Computed minimum direct gaps of selected crystals of space group R-3m

The minimum direct gaps given here for 7 crystals of space group R-3m are calculated values (rVV10, Quantum ESPRESSO). All crystal structures were relaxed beforehand with PBEsol. The mean atomic mass in the table is determined by the composition alone and is not an output of the calculations.

```
crystal	minimum direct gap (eV)	mean atomic mass (u)
KLaS2	2.759	61
Ge2Pb3Te5	0.532	140
ScGaN2	2.825	36
KLaTe2	1.965	108
HfTiO4	1.856	48
Ba2CuClO2	2.240	68
CsLaTe2	1.835	132
```

Of the crystals in the table, ScGaN2 has the largest minimum direct gap (2.825 eV) and Ge2Pb3Te5 the smallest minimum direct gap (0.532 eV). Crystals with a higher mean atomic mass tend to have a smaller minimum direct gap, although not without exception. Although the mean atomic mass of Ba2CuClO2 (68 u) is higher than that of HfTiO4 (48 u), the minimum direct gap of Ba2CuClO2 (2.240 eV) is larger than that of HfTiO4 (1.856 eV). A mean minimum direct gap of 1.444 eV is found for the 3 crystals that contain tellurium, and one of 2.420 eV for the rest.